**Density and band gap of crystals of space group Pm**

Calculations with PBE+D3(BJ) in VASP provide the density and band gap of the 10 crystals of space group Pm shown in the table below.

| crystal | density (g/cm³) | band gap (eV) |
|---|---|---|
| Re4Te3SeS4 | 9.2 | 0.00 |
| NbW3Te6Se2 | 9.2 | 0.00 |
| Ta3ReTe4S4 | 8.8 | 0.00 |
| W3MoTe2S6 | 7.9 | 0.51 |
| Bi3SbTe3Se3 | 7.5 | 0.34 |
| Bi3Sb4AsTe6Se6 | 6.9 | 0.26 |
| WMo3TeS7 | 6.2 | 0.00 |
| Sn2Se3S | 5.6 | 0.54 |
| ScVAs2Br2 | 4.9 | 0.59 |
| GaAl3As4 | 4.1 | 1.19 |

Crystals with a larger band gap tend, on the whole, to have a lower density. One departure concerns W3MoTe2S6 and WMo3TeS7. With a band gap of 0.51 eV, W3MoTe2S6 exceeds WMo3TeS7 (0.00 eV), while its density, at 7.9 g/cm³, is higher than that of WMo3TeS7, at 6.2 g/cm³. A calculation of this type says nothing about whether a given crystal can be made, and some of those listed here exist only on paper.